Each row of the table belongs to one of 14 films that contain oxygen and shows its surface energy and mean nearest-neighbour distance, as MACE calculates them with MACE-MPA-0+D3(BJ).

| crystal | crystal structure | film | surface energy (J/m²) | mean nearest-neighbour distance (Å) |
|---|---|---|---|---|
| NaLuO2(001) | I4_1/amd | 5.0 Å | 1.3 | 2.19 |
| Mg3Zn2O5(110) | I4/mmm | 8.5 Å | 1.1 | 2.11 |
| LiNbO2(11-20) | P6_3/mmc | 5.7 Å | 2.0 | 2.01 |
| KLaTi2O6(100) | I-42m | 8.2 Å | 1.2 | 2.01 |
| ZnCdO2(11-20) | R3m | 3.4 Å | 0.8 | 1.93 |
| LiTaO3(010) | Cmcm | 11.3 Å | 2.9 | 1.90 |
| SnSiO4(010) | Cmmm | 12.9 Å | 1.5 | 1.86 |
| LiGaO2(100) | Pna2_1 | 8.1 Å | 1.5 | 1.82 |
| Al2O3(001) | C2/m | 16.5 Å | 1.8 | 1.78 |
| Na2Be2O3(001) | P2_1/c | 4.9 Å | 1.0 | 1.77 |
| ZrSiO4(001) | I4_1/a | 10.5 Å | 1.2 | 1.74 |
| CaMgO4(001) | P2_1/c | 5.2 Å | 0.9 | 1.74 |
| NbSi2BiO8(100) | I-4m2 | 10.3 Å | 0.7 | 1.74 |
| SiO2(010) | Pna2_1 | 7.0 Å | 2.0 | 1.59 |

Across the table, the surface energy and the mean nearest-neighbour distance vary without any evident connection. If we average over the 3 crystals that contain lithium, we obtain a surface energy of 2.1 J/m². The remaining crystals give 1.2 J/m². Of all entries, LiTaO3(010) has the highest surface energy, at 2.9 J/m², and NbSi2BiO8(100) the lowest surface energy, at 0.7 J/m².